### Volume per atom, Young's modulus and minimum optical phonon frequency of crystals of three elements

For this table we took 9 crystals of three elements and ran MACE-MPA-0 calculations in MACE to get their volume per atom, Young's modulus and minimum optical phonon frequency.

| crystal | volume per atom (Å³) | Young's modulus (GPa) | min. optical phonon at Γ (cm⁻¹) |
|---|---|---|---|
| CdPbTe2 (R-3m) | 31.9 | 43 | 34.61 |
| Ni3Au3Sn2 (Pm) | 16.2 | 60 | 27.06 |
| AlCu2Ru (F-43m) | 12.8 | 153 | 160.82 |
| Hf2Sn3O10 (Cmmm) | 12.6 | 234 | 62.12 |
| NbGaO4 (Cmmm) | 11.4 | 211 | -56.96 |
| TaMoC2 (P4/mmm) | 10.9 | 477 | 62.11 |
| Li6PbO5 (I4mm) | 10.4 | 110 | -168.35 |
| CrMo2N3 (R32) | 9.4 | 424 | 82.76 |
| TaAlB4 (Pmmm) | 8.9 | 370 | 161.08 |

When we lined up Young's modulus against volume per atom, the crystals with a higher Young's modulus mostly had a smaller volume per atom, though not in every case. Hf2Sn3O10 and Li6PbO5 were among the cases that broke the trend. With 234 GPa, Hf2Sn3O10 had a Young's modulus that was higher than the 110 GPa of Li6PbO5, and still its volume per atom of 12.6 Å³ was larger than the 10.4 Å³ of Li6PbO5. We saw the same thing again with TaMoC2 and TaAlB4. Of the two, TaMoC2 had the higher Young's modulus (477 GPa versus 370 GPa), and still it had the larger volume per atom, 10.9 Å³ versus 8.9 Å³. Of all the crystals, CdPbTe2 had the largest volume per atom, 31.9 Å³, and TaAlB4 had the smallest volume per atom, 8.9 Å³.

As we went through the phonon table, we read each negative frequency as an imaginary one. That pointed to a structure that was not stable in this form.